### Crystals that contain hafnium and their calculated elastic constant C33, elastic constant C12 and Poisson's ratio

Below, elastic constant C33, elastic constant C12 and Poisson's ratio for 15 crystals that contain hafnium. All of it was calculated in SevenNet at the SevenNet-l3i5+D3(BJ) level.

\begin{tabular}{lrrrr}
\hline
crystal & structure & C33 (GPa) & C12 (GPa) & Poisson's ratio \\
\hline
HfSi5N8 & R-3m & 585.64 & 179 & 0.2503 \\
Zr4HfO10 & I4/mmm & 455.67 & 228 & 0.3271 \\
HfSi2SnO8 & I-4m2 & 426.89 & 65 & 0.3056 \\
BaCaHf2O6 & P4/mmm & 345.43 & 83 & 0.2708 \\
HfSiC2 & R3m & 313.48 & 118 & 0.3608 \\
HfO2 & P4\_2/nmc & 289.19 & 230 & 0.3374 \\
HfSiC2 & P6\_3mc & 268.84 & 123 & 0.3581 \\
HfSiC2 & P3m1 & 218.33 & 110 & 0.3858 \\
HfTiPb2O6 & P4mm & 138.60 & 95 & 0.3138 \\
Ba2Hf7S16 & R-3 & 109.50 & 63 & 0.3224 \\
HfS2 & CdI2 type & 55.13 & 34 & 0.2363 \\
Zr3HfS8 & R-3m & 50.79 & 34 & 0.2783 \\
Hf4SeS7 & P3m1 & 47.10 & 35 & 0.2501 \\
HfSnSe3S & P3m1 & 35.64 & 38 & 0.2803 \\
HfSn4Se10 & P-3m1 & 30.23 & 34 & 0.2802 \\
\hline
\end{tabular}

Crystals with a higher elastic constant C33 tend to have a higher elastic constant C12 as well, though not in every case. The trend fails for HfSi2SnO8 and HfSiC2 (P6_3mc). HfSi2SnO8 leads in elastic constant C33, 426.89 GPa to 268.84 GPa, and yet its elastic constant C12 of 65 GPa is lower than the 123 GPa of HfSiC2 (P6_3mc). Compare HfS2 with HfSnSe3S as well. The elastic constant C33 is higher for HfS2, 55.13 GPa against 35.64 GPa, yet the elastic constant C12 of HfS2 is lower: 34 GPa against 38 GPa for HfSnSe3S. The 5 crystals that contain sulfur have a mean elastic constant C12 of 41 GPa. For the others it is 126 GPa.